Calculations with PET-MAD-S 1.6 in UPET 0.3.1 yield the Young's modulus and volume per atom of 10 crystals of space group Imm2, which the table collects.

```
crystal     Young's modulus (GPa)  volume per atom (Å³)
Au2SnSe3                     28.1                26.951
ZnCdHgTe3                    43.1                32.935
GaIn4Sb3N2                   75.2                24.244
AlGa2Sb2As                   83.2                26.878
In3AsPN                      88.2                22.637
Si7GeSn2                    107.1                23.038
AlIn2AsN2                   119.8                17.258
Ga3AsPN                     144.8                17.656
Al3AsPN                     150.4                17.166
ZrHfTiN3                    340.1                11.183
```

Crystals with a larger volume per atom tend to have a lower Young's modulus, though not without exception. ZnCdHgTe3 and Au2SnSe3 go against this tendency: ZnCdHgTe3 has the larger volume per atom of the two (32.935 Å³ against 26.951 Å³), yet its Young's modulus, 43.1 GPa, is higher than that of Au2SnSe3, 28.1 GPa. One element changing down its group gives the series Al3AsPN 150.4 GPa, Ga3AsPN 144.8 GPa, In3AsPN 88.2 GPa, and in it the Young's modulus falls without interruption. The Young's modulus ranges from 28.1 GPa for Au2SnSe3 to 340.1 GPa for ZrHfTiN3. Averaged over the 6 crystals that contain nitrogen, the Young's modulus is 153.1 GPa. Over the remaining crystals it is 65.4 GPa.